Here we have 10 films that contain gold, and the table gives their surface energy and work function as we calculate them with PBEsol in CP2K 2026.2.

| crystal | crystal structure | film | surface energy (J/m²) | work function (eV) |
|---|---|---|---|---|
| Au5Sn(10-10) | R32 | 7.4 Å | 1.02 | 5.0 |
| Ti2CoAuGe2(100) | Pmn2_1 | 5.7 Å | 1.85 | 4.8 |
| Ag3Au(0001) | P6_3/mmc | 9.4 Å | 1.02 | 4.7 |
| CuAuSn2(10-10) | P-3m1 | 11.0 Å | 0.81 | 4.4 |
| AuSn(11-20) | NiAs type | 4.3 Å | 0.70 | 4.0 |
| CuAuSn8(010) | C222 | 5.8 Å | 0.42 | 3.9 |
| LiInCuAu(110) | F-43m | 4.4 Å | 0.89 | 3.9 |
| AuSn4(010) | Ccce | 5.9 Å | 0.39 | 3.9 |
| K2Au3(100) | Immm | 9.7 Å | 0.47 | 3.1 |
| Ca3Au(100) | Pnma | 11.7 Å | 0.72 | 2.8 |

Ti2CoAuGe2(100) has the highest surface energy in the table, 1.85 J/m², and AuSn4(010) has the lowest, 0.39 J/m². If we compare any two crystals, the one with the higher surface energy most often has the larger work function as well. Take Ca3Au(100) and CuAuSn8(010). The surface energy of Ca3Au(100) is higher, 0.72 J/m² against 0.42 J/m², but its work function, 2.8 eV, is smaller than that of CuAuSn8(010), 3.9 eV.